The table lists the mean nearest-neighbour distance, transverse speed of sound and density of 17 crystals that contain cadmium. All values were calculated with PET-MAD-S 1.6 in UPET 0.3.1.

```
crystal         structure  mean nearest-neighbour distance (Å)  transverse speed of sound (km/s)  density (g/cm³)
Mg2ZnCdS4              Cm                               2.4057                             2.553            3.267
SrCdF4             P4/nmm                               2.4008                             2.208            5.273
Mg4CdSe5              R3m                               2.5834                             2.153            3.736
CdCu2SiSe4            I-4                               2.3812                             2.096            5.378
Al2CdSnSb4             Cm                               2.7041                             2.072            5.008
Zn3CdTe2Se2          P3m1                               2.5554                             1.958            5.524
AlGa2Cd3Sb3Te3         Cm                               2.7094                             1.945            5.408
CdPbS2               R-3m                               2.8061                             1.924            6.846
Cd4SeS3              P3m1                               2.5582                             1.741            4.955
Cd6Se5S              P3m1                               2.6245                             1.734            5.401
AlCdAgTe3              Cm                               2.6752                             1.681            5.418
ZnCdTe2            Pmc2_1                               2.6962                             1.675            5.669
ZnCd2HgSe4             Cm                               2.5579                             1.674            6.104
CdPb5Te6             C2/m                               3.1952                             1.543            7.815
Cd2Hg3Te4Se            C2                               2.7613                             1.346            6.893
CdSiBi2              P3m1                               2.7346                             1.079            6.703
CdAu4                R-3m                               2.9056                             0.933           16.414
```

Mg2ZnCdS4 has the highest transverse speed of sound, with 2.553 km/s. CdAu4 has the lowest, with 0.933 km/s. Crystals with a higher transverse speed of sound mostly have a lower density. Compare CdCu2SiSe4 with Cd4SeS3. CdCu2SiSe4 has a transverse speed of sound of 2.096 km/s, Cd4SeS3 one of 1.741 km/s. Still, CdCu2SiSe4 has a higher density, with 5.378 g/cm³ against 4.955 g/cm³.